### Crystals of three elements: density, mean nearest-neighbour distance and formation energy

Listed below are 8 crystals of three elements with their density, mean nearest-neighbour distance and formation energy, as computed with PET-MAD-S 1.6 in UPET. The mean atomic mass is not a result of the calculations. It follows from the chemical formula.

```
crystal                density (g/cm³)  mean atomic mass (u)  mean nearest-neighbour distance (Å)  formation energy (eV/atom)
KHF2 (I4/mcm)                     2.44                  19.5                                 1.54                     -2.4431
WSi2C3 (P3m1)                     6.91                  46.0                                 1.90                      0.0393
Al8Ge3C3 (Cm)                     3.46                  33.6                                 2.15                      0.0665
MgBeSe2 (P3m1)                    3.67                  47.8                                 2.32                     -1.1003
Si3Ge4Sn (I-42m)                  4.45                  61.7                                 2.44                      0.0452
TiTa2Si2 (P4/mbm)                10.12                  93.2                                 2.50                     -0.7183
MgCuSb (half-Heusler)             5.90                  69.9                                 2.68                     -0.3336
LaIrPb3 (I4mm)                   11.34                 190.5                                 2.79                     -0.2775
```

The highest and lowest values of the formation energy are those of Al8Ge3C3 (0.0665 eV/atom) and KHF2 (-2.4431 eV/atom). The values show no systematic dependence of the formation energy on the density.